# Table of mean nearest-neighbour distance and surface energy for films that contain niobium

This table holds mean nearest-neighbour distance and surface energy for 14 films that contain niobium. The values come from PET-OMAD-S calculations run in UPET.

| crystal | crystal structure | film | mean nearest-neighbour distance (Å) | surface energy (J/m²) |
|---|---|---|---|---|
| NbWO4(010) | Cmmm | 14.2 Å | 1.964 | 1.1 |
| TiNbC(11-20) | P3m1 | 6.1 Å | 2.054 | 3.0 |
| Nb2CN(001) | Pmmn | 18.8 Å | 2.156 | 2.0 |
| NbVS4(010) | Cmmm | 16.6 Å | 2.300 | 0.4 |
| Nb2AsP(100) | Imm2 | 6.8 Å | 2.479 | 2.5 |
| TaNbP2(010) | Pc | 18.7 Å | 2.489 | 2.4 |
| NbP(110) | I4_1md | 4.7 Å | 2.490 | 2.3 |
| TiNbSi4(110) | F222 | 8.4 Å | 2.490 | 2.5 |
| ScNbSi2(010) | Pmc2_1 | 15.6 Å | 2.517 | 1.9 |
| Ta2NbSi6(001) | C222 | 19.8 Å | 2.560 | 2.3 |
| NbAlRu2(110) | P4/mmm | 8.8 Å | 2.579 | 2.4 |
| NbRh(101) | P4/mmm | 9.1 Å | 2.674 | 2.2 |
| TaNbSb2(010) | Imm2 | 11.1 Å | 2.748 | 1.8 |
| TaNb3(110) | Fm-3m | 9.4 Å | 2.773 | 2.2 |

Knowing the surface energy of a crystal in this table tells little about its mean nearest-neighbour distance. No crystal here exceeds the mean nearest-neighbour distance of TaNb3(110), which is 2.773 Å, and none falls below that of NbWO4(010), which is 1.964 Å.